The table below holds the minimum optical phonon frequency and density of 8 crystals that contain zirconium, obtained from HSE06 calculations performed in the unnamed plane-wave code.

| crystal | structure | min. optical phonon at Γ (cm⁻¹) | density (g/cm³) |
|---|---|---|---|
| ZrTiZn2O6 | R3 | 104.8 | 5.569 |
| ZrWO4 | Pc | 114.6 | 8.550 |
| Zr3VC4 | Cmmm | 63.0 | 6.556 |
| ZrSiO4 | I4_1/amd | 146.4 | 4.661 |
| BaSrZr2O6 | Imm2 | 18.0 | 5.852 |
| ZrVO4 | Pc | 138.7 | 5.368 |
| MgZrF6 | R-3 | 32.0 | 2.988 |
| Zr3C2 | P-3m1 | 121.2 | 6.361 |

The density varies without a discernible dependence on the minimum optical phonon frequency. The minimum optical phonon frequency spans from 18.0 cm⁻¹ for BaSrZr2O6 to 146.4 cm⁻¹ for ZrSiO4.